Table of formation energy and elastic constant C11 for crystals that contain indium

The table lists the formation energy and elastic constant C11 of 13 crystals that contain indium. All values were calculated with PET-OMAD-S in UPET 0.3.1.

```
crystal      structure  formation energy (eV/atom)  C11 (GPa)
MgInSn2        Heusler                      -0.020         33
Al3InN4         I4/mmm                      -0.822        356
ScIn3       Cu3Au type                      -0.372         96
ScAlInN3          P3m1                      -1.007        389
GaIn6Sb7           R3m                      -0.073         75
AlInS3        P6_3/mmc                      -0.766        115
Ga4In3N7           R3m                      -0.280        257
In2Pt8P         P4/mmm                      -0.426        276
Sr2Zn4InTl        R-3m                      -0.172         63
In7SbAs6         I-4m2                      -0.173         87
In2Bi3Sb         P-6m2                       0.102         41
InCuSe2          I-42d                      -0.403         74
Y2Sc2InN5       I4/mmm                      -1.494        331
```

- The formation energy ranges from -1.494 eV/atom for Y2Sc2InN5 to 0.102 eV/atom for In2Bi3Sb.
- Where the elastic constant C11 is higher, the formation energy is mostly lower.
- Compare Ga4In3N7 with InCuSe2. The elastic constant C11 of Ga4In3N7 is higher, at 257 GPa versus 74 GPa. Its formation energy, at -0.280 eV/atom versus -0.403 eV/atom, is higher all the same.
- The 3 crystals that contain scandium have a mean formation energy of -0.958 eV/atom. The others have a mean of -0.303 eV/atom.